### Electron affinity and mean nearest-neighbour distance of selected films that contain tellurium

The table lists the electron affinity and mean nearest-neighbour distance of 8 films that contain tellurium, calculated at the PBE level with GPAW 26.7.0.

| crystal | crystal structure | film | electron affinity (eV) | mean nearest-neighbour distance (Å) |
|---|---|---|---|---|
| ZnTe(110) | zinc blende | 10.9 Å | 3.56 | 2.63 |
| MgCdTe2(11-20) | R3m | 7.0 Å | 3.60 | 2.78 |
| GeTe(100) | Pnma | 18.0 Å | 3.67 | 2.79 |
| HgCdTe2(11-20) | P3m1 | 7.0 Å | 3.96 | 2.81 |
| ZnCdTeSe(11-20) | R3m | 8.8 Å | 4.06 | 2.54 |
| GeSn2Te2Se(11-20) | P3m1 | 6.5 Å | 4.15 | 2.74 |
| HgTe(10-10) | P3_221 | 10.9 Å | 4.21 | 2.75 |
| CdHg2Te2S(11-20) | P3m1 | 9.1 Å | 4.33 | 2.68 |

Of all entries, CdHg2Te2S(11-20) shows the largest electron affinity, 4.33 eV, whereas the electron affinity of ZnTe(110), 3.56 eV, is the smallest. A comparison of the electron affinity with the mean nearest-neighbour distance yields no discernible pattern across this set. The 3 crystals that contain mercury have a mean electron affinity of 4.17 eV, compared with 3.81 eV for the remaining entries.